## Table of minimum direct gaps for crystals of space group I-4

We calculate the minimum direct gaps of 6 crystals of space group I-4 with G0W0@PBE in ABINIT 10.8.3, and the table below gives the results. All structures have already been relaxed with PBEsol, and we use them as they are. The column of mean atomic masses needs no calculation, since the formula fixes it.

```
crystal  minimum direct gap (eV)  mean atomic mass (u)
BPO4                       10.57                    18
BNO4                        9.61                    15
AlPO4                       8.85                    20
BAsO4                       7.52                    25
BSbO4                       5.17                    33
SiGeS4                      4.02                    38
```

In most cases, a higher mean atomic mass goes with a smaller minimum direct gap. BPO4 and BNO4 go against this tendency: BPO4 has the higher mean atomic mass (18 u against 15 u), yet its minimum direct gap is larger, 10.57 eV against 9.61 eV. BPO4 has the largest minimum direct gap in the table, 10.57 eV, and SiGeS4 has the smallest minimum direct gap, 4.02 eV. Going down the group in the series BNO4 9.61 eV, BPO4 10.57 eV, BAsO4 7.52 eV, BSbO4 5.17 eV, the minimum direct gap changes direction along the way.